For this table we calculated the volume per atom, minimum direct gap and formation energy of 15 crystals that contain tin, using PBE as implemented in VASP.

```
crystal             volume per atom (Å³)  minimum direct gap (eV)  formation energy (eV/atom)
Cs2RbSn3I9 (P-3m1)                 49.45                     0.46                     −1.0504
K2SnI6 (P4/mnc)                    44.04                     0.66                     −0.9695
SnSeS (Imma)                       26.28                     0.43                     −0.3434
LiAlSn2P4 (I-4)                    23.42                     1.15                     −0.2952
SnSiO4 (C222_1)                    17.45                     2.94                     −2.0494
ZrHfSn2O6 (P4/mmm)                 14.35                     1.79                     −2.3936
Zr2SnN4 (Imma)                     13.80                     1.45                     −0.8702
MgCdSn2O6 (Cm)                     13.67                     1.25                     −1.6779
ZrSnO4 (I4_1/amd)                  13.51                     2.58                     −2.3138
ZnHgSn2O6 (R3)                     12.95                     0.62                     −1.2644
HfSn3O8 (P-4m2)                    11.77                     1.22                     −1.9929
Mg2SnO4 (spinel)                   11.62                     1.90                     −2.2618
MgSi2SnO7 (C2)                     11.62                     3.30                     −2.4799
Al4CdSnO8 (F-43m)                  11.31                     1.66                     −2.3314
Si2GeSnO8 (Pm)                      9.54                     1.98                     −2.0194
```

The minimum direct gap spans from 0.43 eV for SnSeS up to 3.30 eV for MgSi2SnO7. Looking at minimum direct gap and formation energy side by side, most crystals with a larger minimum direct gap show a lower formation energy. The trend does not hold for SnSiO4 and ZrHfSn2O6. SnSiO4 has a larger minimum direct gap than ZrHfSn2O6 (2.94 eV and 1.79 eV). Its formation energy of −2.0494 eV/atom is still higher than the −2.3936 eV/atom of ZrHfSn2O6. LiAlSn2P4 likewise does not follow the tendency when set against Cs2RbSn3I9. With 1.15 eV, its minimum direct gap is larger than the 0.46 eV of Cs2RbSn3I9, while its formation energy is higher, at −0.2952 eV/atom compared with −1.0504 eV/atom. If you split the table, the 3 crystals that contain silicon come to a mean minimum direct gap of 2.74 eV, compared with 1.26 eV for the rest.

The volumes come from PBE, which usually puts them slightly above measured values. Densities are therefore slightly too low.